With VASP 6.6.1, the formation energy, density of states near the Fermi level and mean nearest-neighbour distance were computed at the TM level for 7 crystals that contain barium, which are collected in the following table.

| crystal | formation energy (eV/atom) | DOS within 0.2 eV of the Fermi level (states/eV per atom) | mean nearest-neighbour distance (Å) |
|---|---|---|---|
| Ba2ScTiO6 (Fm-3m) | -3.144 | 0.7 | 2.1749 |
| Ba2ScSnO6 (Fm-3m) | -2.724 | 0.8 | 2.2486 |
| Ba2ScHfO6 (Fm-3m) | -3.247 | 0.7 | 2.2527 |
| Ba2ScZrO6 (Fm-3m) | -3.201 | 0.7 | 2.2704 |
| BaTiS3 (cubic perovskite) | -1.799 | 0.2 | 2.5954 |
| BaTiSe3 (cubic perovskite) | -1.524 | 0.3 | 2.7199 |
| BaZnSi (P6_3/mmc) | -0.380 | 0.3 | 2.8182 |

In general, a larger mean nearest-neighbour distance goes with a higher formation energy in this table, although the relation does not hold for every pair. Against this tendency, the formation energy of Ba2ScHfO6 (-3.247 eV/atom) is lower than that of Ba2ScTiO6 (-3.144 eV/atom), even though the mean nearest-neighbour distance of Ba2ScHfO6 (2.2527 Å) is larger than that of Ba2ScTiO6 (2.1749 Å).